# Computed band gaps for crystals that contain sulfur

We computed the band gaps of 17 crystals that contain sulfur at the PBE level in GPAW, and the table gathers the values. We used structures that had previously been relaxed with PBEsol. The mean atomic mass in the table is not a calculated quantity. It follows directly from the chemical formula. Band gaps calculated with PBE are usually smaller than measured ones.

<table>
<tr><th>crystal</th><th>structure</th><th>mean atomic mass (u)</th><th>band gap (eV)</th></tr>
<tr><td>MgS</td><td>rock salt</td><td>28.18</td><td>2.816</td></tr>
<tr><td>GeS2</td><td>I-42d</td><td>45.58</td><td>2.460</td></tr>
<tr><td>Lu2Y2S3O3</td><td>Pm</td><td>67.19</td><td>2.179</td></tr>
<tr><td>CdGePbS4</td><td>I-4</td><td>74.35</td><td>2.023</td></tr>
<tr><td>Zn3Se2S</td><td>I-4m2</td><td>64.36</td><td>1.563</td></tr>
<tr><td>MgCd5S6</td><td>P3m1</td><td>64.89</td><td>1.397</td></tr>
<tr><td>PtSn3Se2S6</td><td>R-3m</td><td>75.13</td><td>0.572</td></tr>
<tr><td>ZnCu2GeS4</td><td>Pmn2_1</td><td>49.17</td><td>0.543</td></tr>
<tr><td>KCrSbAsS7</td><td>P1</td><td>46.56</td><td>0.472</td></tr>
<tr><td>Pb2SeS</td><td>P4/mmm</td><td>131.36</td><td>0.227</td></tr>
<tr><td>GeSnTeS</td><td>R3m</td><td>87.75</td><td>0.195</td></tr>
<tr><td>Cd4TeSe2S</td><td>P3m1</td><td>95.91</td><td>0.000</td></tr>
<tr><td>NaSnS2</td><td>R-3m</td><td>51.45</td><td>0.000</td></tr>
<tr><td>Hg4Se3S</td><td>Pm</td><td>133.92</td><td>0.000</td></tr>
<tr><td>Hg3SeS2</td><td>I-4m2</td><td>124.14</td><td>0.000</td></tr>
<tr><td>Hg2TeS</td><td>P3m1</td><td>140.21</td><td>0.000</td></tr>
<tr><td>Cd3Hg3Te3Se2S</td><td>Cm</td><td>125.98</td><td>0.000</td></tr>
</table>

Although their mean atomic mass is nearly identical, 74.35 u for CdGePbS4 and 75.13 u for PtSn3Se2S6, the two differ clearly in band gap, with 2.023 eV and 0.572 eV. On the whole, the band gap falls as the mean atomic mass rises. Lu2Y2S3O3 and KCrSbAsS7 run against this pattern. Lu2Y2S3O3 has the higher mean atomic mass (67.19 u vs. 46.56 u), and still its band gap, 2.179 eV, is larger than the 0.472 eV found for KCrSbAsS7. The 4 crystals that contain mercury have a mean band gap of 0.000 eV, compared with 1.111 eV for the rest.